# A table of minimum direct gap and electron affinity for films with (110) faces

Using PBEsol+D3(BJ) as implemented in PySCF 2.15.1, we computed the minimum direct gap and electron affinity of 6 films with (110) faces, and the table shows them side by side. These calculations start from structures that had already been relaxed with PBEsol.

```
crystal,crystal structure,film,minimum direct gap (eV),electron affinity (eV)
CdSe(110),zinc blende,17.2 Å,0.951,4.7
InAgS2(110),I-42d,8.2 Å,1.180,4.7
AlP(110),zinc blende,7.7 Å,1.718,4.7
GeS2(110),I-42d,9.8 Å,1.925,4.4
InP(110),zinc blende,8.3 Å,1.296,4.0
CsCl(110),rock salt,9.8 Å,4.211,1.2
```

The largest minimum direct gap in the table belongs to CsCl(110), at 4.211 eV, and the smallest minimum direct gap to CdSe(110), at 0.951 eV. As a rule, though not without exceptions, the minimum direct gap is smaller where the electron affinity is larger. AlP(110) and InP(110) do not fit the pattern. The electron affinity of AlP(110), 4.7 eV, is larger than that of InP(110), 4.0 eV, but its minimum direct gap is larger: 1.718 eV versus 1.296 eV.